Computed surface energy and mean nearest-neighbour distance of films that contain calcium

The table below lists 15 films that contain calcium with their surface energy and mean nearest-neighbour distance, all calculated with MACE-MPA-0 in MACE 0.3.16.

```json
[
  {"crystal": "CaBi2(001)", "crystal structure": "Cmcm", "film": "9.1 Å", "surface energy (J/m²)": 0.43, "mean nearest-neighbour distance (Å)": 3.18},
  {"crystal": "CaCu2S2(11-20)", "crystal structure": "P-3m1", "film": "11.5 Å", "surface energy (J/m²)": 0.53, "mean nearest-neighbour distance (Å)": 2.42},
  {"crystal": "CaMgO4(001)", "crystal structure": "P2_1/c", "film": "7.7 Å", "surface energy (J/m²)": 0.64, "mean nearest-neighbour distance (Å)": 1.74},
  {"crystal": "CaSi2(11-20)", "crystal structure": "CdI2 type", "film": "3.9 Å", "surface energy (J/m²)": 0.77, "mean nearest-neighbour distance (Å)": 2.63},
  {"crystal": "Ca2N(11-20)", "crystal structure": "R-3m", "film": "9.0 Å", "surface energy (J/m²)": 0.82, "mean nearest-neighbour distance (Å)": 2.27},
  {"crystal": "CaSi(001)", "crystal structure": "Cmcm", "film": "5.8 Å", "surface energy (J/m²)": 0.83, "mean nearest-neighbour distance (Å)": 2.74},
  {"crystal": "CaCuSb(11-20)", "crystal structure": "P6_3/mmc", "film": "8.8 Å", "surface energy (J/m²)": 0.84, "mean nearest-neighbour distance (Å)": 2.72},
  {"crystal": "CaPd2Ge2(100)", "crystal structure": "I4/mmm", "film": "4.4 Å", "surface energy (J/m²)": 0.85, "mean nearest-neighbour distance (Å)": 2.58},
  {"crystal": "CaAlSi(11-20)", "crystal structure": "P-6m2", "film": "8.4 Å", "surface energy (J/m²)": 0.96, "mean nearest-neighbour distance (Å)": 2.68},
  {"crystal": "CaMnSi(100)", "crystal structure": "P4/nmm", "film": "9.8 Å", "surface energy (J/m²)": 1.11, "mean nearest-neighbour distance (Å)": 2.55},
  {"crystal": "CaRuO3(100)", "crystal structure": "Pnma", "film": "5.5 Å", "surface energy (J/m²)": 1.13, "mean nearest-neighbour distance (Å)": 2.01},
  {"crystal": "CaCu2Si2(100)", "crystal structure": "I4/mmm", "film": "6.1 Å", "surface energy (J/m²)": 1.14, "mean nearest-neighbour distance (Å)": 2.51},
  {"crystal": "CaHfSi2(010)", "crystal structure": "Amm2", "film": "6.0 Å", "surface energy (J/m²)": 1.36, "mean nearest-neighbour distance (Å)": 2.64},
  {"crystal": "CaZrSi2(010)", "crystal structure": "Amm2", "film": "6.1 Å", "surface energy (J/m²)": 1.37, "mean nearest-neighbour distance (Å)": 2.64},
  {"crystal": "CaFe2P2(101)", "crystal structure": "I4/mmm", "film": "7.1 Å", "surface energy (J/m²)": 1.62, "mean nearest-neighbour distance (Å)": 2.35}
]
```

The surface energy is highest for CaFe2P2(101) (1.62 J/m²) and lowest for CaBi2(001) (0.43 J/m²). For this set of crystals, knowing the mean nearest-neighbour distance tells us little about the surface energy. With mean nearest-neighbour distances of 2.63 Å and 2.64 Å, CaSi2(11-20) and CaZrSi2(010) are almost level, but the surface energy separates them clearly: 0.77 J/m² against 1.37 J/m².